Data for crystals that contain oxygen: calculated density, volume per atom and band gap

This table collects calculated density, volume per atom and band gap for 11 crystals that contain oxygen. The method throughout is RPBE, and the program is VASP. The mean atomic mass needs no calculation of this kind, since it is fixed by the formula of each crystal.

```
crystal                   density (g/cm³)  volume per atom (Å³)  band gap (eV)  mean atomic mass (u)
GaBO3 (R-3c)                          4.6                  9.20           3.52                    26
MgO2 (R-3m)                           2.9                 10.66           2.27                    19
LaAl2BiO6 (R32)                       7.3                 11.38           2.66                    50
GeSnO4 (Cmmm)                         6.2                 11.42           0.48                    43
ZrHfSiGeO8 (I-4m2)                    5.8                 11.85           4.40                    42
TiSnO4 (Cmmm)                         5.3                 11.93           1.57                    38
Si2N2O (Cmc2_1)                       2.7                 12.36           4.95                    20
MgO (zinc blende)                     2.7                 12.57           3.46                    20
KNbO3 (cubic perovskite)              4.5                 13.35           1.49                    36
CdCu2O3 (P3m1)                        5.7                 13.86           0.00                    48
BaSrZrHfO6 (F-43m)                    6.5                 15.00           3.43                    59
```

As a rule, crystals with a higher mean atomic mass also have a higher density, though the tendency is not strict. One exception is Si2N2O. Its mean atomic mass is higher than that of MgO2 (20 u against 19 u), yet its density is lower (2.7 g/cm³ against 2.9 g/cm³). Si2N2O has heavier atoms than MgO2 and is still less dense. The larger volume per atom of Si2N2O, 12.36 Å³ compared with 10.66 Å³, accounts for this, since density is mean atomic mass divided by volume per atom.